The table lists the maximum atomic spin moments of 8 crystals that contain niobium, calculated with r2SCAN in the unnamed code. Unlike the other columns, the mean atomic mass is taken from the formula.

<table>
<tr><th>crystal</th><th>structure</th><th>mean atomic mass (u)</th><th>max. spin moment of an atom (μB)</th></tr>
<tr><td>NbRuO4</td><td>Cmmm</td><td>43.0</td><td>0.745</td></tr>
<tr><td>Ta3Nb3Fe7</td><td>R3m</td><td>93.3</td><td>2.667</td></tr>
<tr><td>Nb2VMoO8</td><td>Cmm2</td><td>38.4</td><td>1.412</td></tr>
<tr><td>TiNbO4</td><td>P-42_1m</td><td>34.1</td><td>0.403</td></tr>
<tr><td>NbVRu2O8</td><td>Immm</td><td>39.5</td><td>0.883</td></tr>
<tr><td>Nb6Fe7</td><td>R-3m</td><td>73.0</td><td>2.723</td></tr>
<tr><td>TiNb5Co8Ag2</td><td>P2/m</td><td>75.0</td><td>1.460</td></tr>
<tr><td>Nb4VSe8</td><td>P6_3/mmc</td><td>81.1</td><td>1.904</td></tr>
</table>

A larger maximum atomic spin moment tends to go with a higher mean atomic mass. One exception is Nb2VMoO8 compared with NbRuO4: a larger maximum atomic spin moment (1.412 μB against 0.745 μB), but a lower mean atomic mass (38.4 u against 43.0 u). Averaged over the 4 crystals that contain oxygen, the maximum atomic spin moment is 0.861 μB. For the others it is 2.188 μB.